Listed here are 10 crystals of three elements with their band gap and bulk modulus, each obtained from an r2SCAN+SOC calculation in the unnamed code.

```
crystal           band gap (eV)  bulk modulus (GPa)
Y2InPb5 (I4/mmm)          0.000                54.8
AlIn2Sb3 (P-3m1)          0.000                57.3
PdRuSi2 (P4/mmm)          0.000               209.9
Y2Al5In (I4/mmm)          0.000                77.4
In2AuSb3 (P-3m1)          0.000                52.5
Sr3BiN (Pm-3m)            0.384                47.3
AlIn3N4 (Pm)              0.732               154.4
Cs2SnBr6 (Fm-3m)          1.726                11.2
Cs2SnCl6 (Fm-3m)          3.176                11.7
TiSiO4 (C2)               4.122                13.7
```

- In general, the band gap is smaller where the bulk modulus is higher, with some exceptions.
- The trend does not hold for AlIn3N4 and In2AuSb3. Although AlIn3N4 has the higher bulk modulus (154.4 GPa against 52.5 GPa), its band gap is larger: 0.732 eV against 0.000 eV.
- The highest bulk modulus in the table belongs to PdRuSi2, at 209.9 GPa, and the lowest to Cs2SnBr6, at 11.2 GPa.